For this report, 7 crystals of two elements were studied. Their Fermi velocity, density and volume per atom, as calculated with PBE in GPAW, are shown in the table. The mean atomic mass in the table is not a result of the calculations. It follows directly from the formula of each crystal.

| crystal | structure | mean Fermi velocity (×10⁵ m/s) | density (g/cm³) | volume per atom (Å³) | mean atomic mass (u) |
|---|---|---|---|---|---|
| BAs | rock salt | 12.391 | 5.8 | 12.285 | 42.9 |
| ZrNi | CsCl type | 4.267 | 7.6 | 16.485 | 75.0 |
| NbAs | wurtzite | 1.970 | 6.7 | 20.915 | 83.9 |
| Nb3Zn | Pmm2 | 2.932 | 8.2 | 17.453 | 86.0 |
| WMo3 | P4/mmm | 4.681 | 12.4 | 15.836 | 117.9 |
| CuRe | P4/mmm | 5.382 | 15.3 | 13.591 | 124.9 |
| IrW | Pmma | 5.373 | 20.7 | 15.111 | 188.0 |

Sorting the crystals by Fermi velocity gives exactly the reverse of the order by volume per atom, with no exception. The highest Fermi velocity is found for BAs and the lowest for NbAs, with values of 12.391 ×10⁵ m/s and 1.970 ×10⁵ m/s.